Using r2SCAN as implemented in GPAW, we computed the formation energy and band gap of 11 crystals that contain barium, and the table shows them side by side.

\begin{tabular}{lrr}
\hline
crystal & formation energy (eV/atom) & band gap (eV) \\
\hline
BaSrZr2O6 (Fm-3m) & -3.57 & 3.8 \\
BaNa3LuSe4 (P-43m) & -1.42 & 2.9 \\
Ba3HfTi2O9 (Pmm2) & -3.45 & 2.6 \\
BaHfAl2O6 (P4/mmm) & -3.09 & 2.5 \\
BaSc2TiO6 (R32) & -3.30 & 2.4 \\
BaCa2AsP (P4mm) & -1.23 & 2.1 \\
Ba2PdO3 (Immm) & -2.14 & 0.3 \\
BaAlGa (P-6m2) & -0.42 & 0.0 \\
BaSrPb2O6 (P4/mmm) & -1.87 & 0.0 \\
BaPbO3 (cubic perovskite) & -1.91 & 0.0 \\
BaPb2 (CdI2 type) & -0.66 & 0.0 \\
\hline
\end{tabular}

Splitting the table helps: the 3 entries that contain lead average 0.0 eV in band gap, the remaining ones 2.1 eV. A higher formation energy generally goes with a smaller band gap here, although individual crystals may not follow it. BaNa3LuSe4 and BaSc2TiO6 do not fit the pattern. The formation energy of BaNa3LuSe4, −1.42 eV/atom, is higher than that of BaSc2TiO6, −3.30 eV/atom, but its band gap is larger: 2.9 eV versus 2.4 eV.